This table gives the change in volume per atom and distance to the site's neighbours of 9 point defects in crystals that contain lead as calculated with PBE in SIESTA.

| crystal | crystal structure | defect | change in volume (%) | mean distance to neighbours (Å) |
|---|---|---|---|---|
| La2PbS4 | I-42d | Au-doped, cell of 28 atoms | -0.155 | 3.0365 |
| MgPbSeS | R3m | As-doped, cell of 28 atoms | 0.343 | 2.8129 |
| TiNbPb2O6 | P4/mmm | 16.7% N | 6.295 | 2.2339 |
| PbSe | I4/mmm | 25% Au, +1% biaxial strain in the (001) plane | -3.974 | 3.0748 |
| Pb2SeS | P4/nmm | 25% P | -1.046 | 3.0330 |
| PbS2 | Ibam | Sb-doped, +1% biaxial strain in the (100) plane, cell of 24 atoms | 0.061 | 3.0208 |
| PbO2 | P4_2/mnm | F-doped, cell of 24 atoms | 1.392 | 2.4018 |
| NbCoPb | Imm2 | 25% Fe, +3% biaxial strain in the (110) plane | 0.570 | 2.6510 |
| NbAlPb2O6 | P4/mmm | 16.7% F | 1.754 | 2.0228 |

Crystals with a larger distance to the site's neighbours tend to have a smaller change in volume per atom. The tendency does not hold for Au-doped La2PbS4 compared with Pb2SeS with 25% P. With 3.0365 Å its distance to the site's neighbours is larger than the 3.0330 Å of Pb2SeS with 25% P, while its change in volume per atom of -0.155 % is larger than -1.046 %.